# Calculated mean nearest-neighbour distance and formation energy of crystals of space group P4_2/mnm that contain oxygen

Table 1 gives calculated values of mean nearest-neighbour distance and formation energy for 17 crystals of space group P4_2/mnm that contain oxygen. The calculations used MACE-MPA-0 and were run in MACE 0.3.16. The mean atomic mass requires no calculation beyond the formula of each crystal.

| crystal | mean nearest-neighbour distance (Å) | formation energy (eV/atom) | mean atomic mass (u) |
|---|---|---|---|
| K2Zn6O7 | 2.07 | -1.528 | 39 |
| BeO | 1.62 | -2.885 | 13 |
| MgTa2O6 | 2.01 | -3.047 | 54 |
| AsO2 | 2.00 | -1.033 | 36 |
| IrO2 | 1.98 | -0.936 | 75 |
| MgP2O6 | 1.74 | -2.069 | 20 |
| K3PtO2 | 2.33 | -1.089 | 57 |
| Na3PtO2 | 2.16 | -1.108 | 49 |
| BiO2 | 2.25 | -1.164 | 80 |
| MgO | 1.97 | -2.744 | 20 |
| SiO2 | 1.78 | -2.776 | 20 |
| CdBi2O6 | 2.17 | -1.033 | 70 |
| SbO2 | 2.15 | -1.397 | 51 |
| NbO2 | 2.02 | -2.591 | 42 |
| HgBi2O6 | 2.19 | -0.821 | 79 |
| SnO2 | 2.09 | -1.825 | 50 |
| ZnBi2O6 | 2.11 | -1.097 | 64 |

HgBi2O6 shows the highest formation energy in the table, with -0.821 eV/atom. MgTa2O6 lies at the other end, with -3.047 eV/atom. In most cases, a higher formation energy goes with a higher mean atomic mass. One exception concerns AsO2 and MgTa2O6. Of the two, AsO2 has the higher formation energy, at -1.033 eV/atom compared with -3.047 eV/atom. Its mean atomic mass of 36 u is nevertheless lower than the 54 u found for MgTa2O6. In the series ZnBi2O6 -1.097 eV/atom, CdBi2O6 -1.033 eV/atom, HgBi2O6 -0.821 eV/atom, one element moves down a group while the rest stays fixed. The formation energy rises at every step.